Films with (100) faces: ionisation energy, electron affinity and minimum direct gap

Below are the ionisation energy, electron affinity and minimum direct gap of 12 films with (100) faces. Each value was computed with HSE06@PBE in GPAW 26.7.0. All calculations used structures previously relaxed with PBE.

```
crystal        crystal structure             film  ionisation energy (eV)  electron affinity (eV)  minimum direct gap (eV)
AlGa4P5(100)                Imm2            5.8 Å                     5.9                   4.779                     1.42
Si3Sn(100)                  Fmm2  8.1 Å, H-capped                     5.0                   3.290                     1.81
GaInN2(100)               Pmn2_1            6.8 Å                     6.3                   4.515                     1.82
SrAgSeF(100)              P4/nmm            4.2 Å                     5.1                   3.148                     1.95
GaAlP2(100)                P-4m2            9.7 Å                     6.0                   4.238                     2.13
SnO2(100)                   I4/m           16.2 Å                     8.4                   6.392                     2.36
Al2GaAs3(100)              I-4m2            4.1 Å                     5.9                   3.432                     2.49
Ga2AsP(100)               Pmn2_1            4.0 Å                     6.1                   3.467                     2.62
HgWTeO6(100)             P-42_1m            8.0 Å                     8.6                   4.853                     3.77
AlGaO3(100)                 C2/m            6.0 Å                     8.6                   3.756                     4.83
MgSiO3(100)                 C2/m           18.9 Å                     9.1                   2.825                     6.43
SiO2(100)               P4_12_12            7.6 Å                     9.4                   1.892                     7.50
```

Crystals with a higher ionisation energy tend to have a larger minimum direct gap. Compare GaInN2(100) (ionisation energy 6.3 eV, minimum direct gap 1.82 eV) with Al2GaAs3(100) (ionisation energy 5.9 eV, minimum direct gap 2.49 eV). The ionisation energy is higher for GaInN2(100), but the minimum direct gap is smaller, contrary to the tendency. Another exception is SnO2(100). Its ionisation energy of 8.4 eV is higher than the 6.1 eV of Ga2AsP(100), yet its minimum direct gap, 2.36 eV, is smaller than that of Ga2AsP(100) (2.62 eV). Averaged over the 5 crystals that contain oxygen, the ionisation energy is 8.8 eV, compared with 5.8 eV for the rest.